Calculated values of density and volume per atom for 11 crystals that contain lithium follow. Method: PBE, program: VASP 6.6.1. The mean atomic mass is not a calculated result. It follows from the formula.

| crystal | density (g/cm³) | mean atomic mass (u) | volume per atom (Å³) |
|---|---|---|---|
| KLiBr2 (R-3m) | 3.0 | 51.5 | 28.6 |
| LiTlSe2 (P-4m2) | 5.5 | 92.3 | 28.0 |
| Li4TmGe (Pmmm) | 3.5 | 44.9 | 21.5 |
| Li6Tl2B (Fm-3m) | 4.8 | 51.2 | 17.6 |
| LiSiP (P-6m2) | 2.1 | 22.0 | 17.1 |
| LiZn2 (I4_1/amd) | 4.5 | 45.9 | 17.1 |
| Li3P2 (R-3m) | 1.8 | 16.6 | 15.2 |
| LiMgZn3Cu4Si3 (P1) | 5.4 | 47.2 | 14.5 |
| LiNbO3 (R-3m) | 4.0 | 29.6 | 12.2 |
| LiW3N3 (Pm-3m) | 13.7 | 85.8 | 10.4 |
| LiBe2 (P-6m2) | 1.5 | 8.3 | 9.4 |

The density ranges from 1.5 g/cm³ for LiBe2 to 13.7 g/cm³ for LiW3N3. A higher density tends to go with a higher mean atomic mass in this set. Compare LiZn2 with KLiBr2: density 4.5 g/cm³ and 3.0 g/cm³, mean atomic mass 45.9 u and 51.5 u. Here the higher density comes with the lower mean atomic mass. The heavier atoms of KLiBr2 do not make it denser than LiZn2. Each atom in KLiBr2 occupies 28.6 Å³, against 17.1 Å³ in LiZn2, and density is mean atomic mass over volume per atom. The density barely differs between LiTlSe2 (5.5 g/cm³) and LiMgZn3Cu4Si3 (5.4 g/cm³). The mean atomic mass does: 92.3 u against 47.2 u.